### Computed change in volume per atom and distance to the site's neighbours for point defects in crystals that contain silver

The table lists the calculated change in volume per atom and distance to the site's neighbours of 12 point defects in crystals that contain silver, obtained with r2SCAN in the unnamed plane-wave code.

```
crystal     crystal structure                                           defect  change in volume (%)  mean distance to neighbours (Å)
Ag5HgSn2                   Pm                       Cd-doped, cell of 32 atoms                  -0.9                           2.9928
ScAgGe                  P-62m                       Ga-doped, cell of 54 atoms                   0.0                           2.7186
CuAg2Sn                  Pmm2                                           25% Au                   2.2                           2.9523
ZnAg6Si                  Pmm2                       Li-doped, cell of 32 atoms                   0.4                           2.8182
CdAg2GeTe4              I-42m                       Ga-doped, cell of 32 atoms                  -0.4                           2.6336
Ag                   P6_3/mmc                       Cu-doped, cell of 36 atoms                  -0.8                           2.8555
InAg6Sn                P4/mmm                       Cd-doped, cell of 32 atoms                  -0.3                           2.9582
Ag2SO3                 P2_1/c                       Bi-doped, cell of 48 atoms                   1.5                           2.0637
AgCSN                    C2/c                       Te-doped, cell of 32 atoms                   3.1                           2.0270
Ni2AgSn                  R-3m  25% Cu, +1.6% biaxial strain in the (111) plane                  -1.1                           2.5582
Ag2O3                    Fdd2                                           25% In                  -0.6                           2.2023
TiAg                   P4/nmm                       In-doped, cell of 32 atoms                   0.8                           2.9502
```

No clear relation between distance to the site's neighbours and change in volume per atom appears in these data.